Volume per atom, density and net spin moment per atom of crystals that contain titanium

The table lists the volume per atom, density and net spin moment per atom of 7 crystals that contain titanium, as calculated with LDA in VASP 6.6.1. With LDA, volumes tend to come out slightly too small, and the densities correspondingly slightly too high.

```
crystal	volume per atom (Å³)	density (g/cm³)	net moment per atom (μB)
RbTiSeS (Pmm2)	29.71	3.41	0.221
TiBr2 (CdI2 type)	21.61	5.32	0.000
TiAlNi (Amm2)	13.23	5.59	0.096
TiNbO4 (P-4m2)	9.73	5.82	0.111
TiV2WO8 (Cmmm)	10.03	6.37	0.236
HfTiVO6 (P3m1)	9.23	7.46	0.111
Ti2Nb2MnFe7 (P3m1)	11.79	8.54	0.180
```

The volume per atom of RbTiSeS, 29.71 Å³, is the largest value in the table. At the other end, 9.23 Å³ is obtained for HfTiVO6. In general, the density is lower where the volume per atom is larger. An exception is found for Ti2Nb2MnFe7 and TiNbO4: the volume per atom of Ti2Nb2MnFe7 is larger (11.79 Å³ against 9.73 Å³), yet its density is higher (8.54 g/cm³ against 5.82 g/cm³). For Ti2Nb2MnFe7 and TiNbO4, the ordering in density is set by the atomic masses. The atoms of Ti2Nb2MnFe7 are heavier on average (60.62 u against 34.13 u), and this outweighs its larger volume per atom, since density is the ratio of the two.